Table of formation energy and band gap: crystals of space group Cm that contain phosphorus

For 18 crystals of space group Cm that contain phosphorus, formation energy and band gap were calculated with r2SCAN in GPAW 26.7.0, and the table gives the results. Unlike the other columns, mean atomic mass is taken from the formula, not calculated.

```
crystal         mean atomic mass (u)  formation energy (eV/atom)  band gap (eV)
In4SbAs2P                      95.23                     −0.3195           0.00
In5Sb2P3                       91.05                     −0.2961           0.22
Ta4Nb2AsPC4                    88.63                     −0.2687           0.00
Ca2AsP5                        38.74                     −0.7145           0.00
Al12Sb2AsP9                    38.37                     −0.6197           0.84
WMoBiP3                        96.95                     −0.1084           0.00
AlB3P2N2                       18.67                     −0.4978           1.06
Ag2SbPS6                       56.08                     −0.1739           1.08
TaNb3P4                        72.95                     −1.0926           0.00
KPH2SO3                        19.02                     −1.6023           5.29
Hf5P2CN2                       99.44                     −1.3227           0.00
Al8In2Sb2As3P5                 53.43                     −0.5260           0.76
In2PN                          68.66                     −0.1271           0.00
In4BP5                         62.50                     −0.2237           0.53
TaNbP2                         83.95                     −1.0705           0.00
AlB3AsPN2                      24.17                     −0.2038           0.48
ScAl2B5P8                      25.05                     −0.2657           0.62
Ca2As5P                        60.72                     −0.6829           0.00
```

At the ends of the formation energy range stand KPH2SO3, with −1.6023 eV/atom, and WMoBiP3, with −0.1084 eV/atom. Mean atomic mass and formation energy show no clear relation in this table. AlB3P2N2 and KPH2SO3 have nearly the same mean atomic mass, 18.67 u and 19.02 u, but clearly different formation energies, −0.4978 eV/atom and −1.6023 eV/atom.